# Computed maximum atomic spin moment and ionisation energy for a set of single layers

The table below lists the maximum atomic spin moment and ionisation energy of 8 single layers. All values were calculated with HSE06 in VASP 6.6.1. These calculations start from crystal structures that had been relaxed with PBEsol.

| crystal | max. spin moment of an atom (μB) | ionisation energy (eV) |
|---|---|---|
| MnBi2S4 | 4.48 | 6.2 |
| CrSnTe3 | 3.37 | 5.1 |
| CrAgP2Se6 | 3.13 | 6.1 |
| CrSBr | 3.04 | 6.9 |
| CrCl3 | 2.99 | 8.4 |
| CrPS4 | 2.97 | 6.6 |
| Na2ReI3Br3 | 2.66 | 7.2 |
| Na2ReBr6 | 2.65 | 7.5 |

Of the crystals in the table, MnBi2S4 has the largest maximum atomic spin moment, 4.48 μB, and Na2ReBr6 has the smallest, 2.65 μB. Broadly speaking, the ionisation energy decreases as the maximum atomic spin moment increases in this set, so that a larger maximum atomic spin moment generally means a lower ionisation energy. The trend does not hold for CrCl3 and Na2ReI3Br3. Although the maximum atomic spin moment of CrCl3 is larger (2.99 μB compared with 2.66 μB), its ionisation energy of 8.4 eV is higher than the 7.2 eV of Na2ReI3Br3. Although CrCl3 and CrPS4 have almost equal maximum atomic spin moment, 2.99 μB and 2.97 μB, their values of ionisation energy are clearly different, 8.4 eV and 6.6 eV.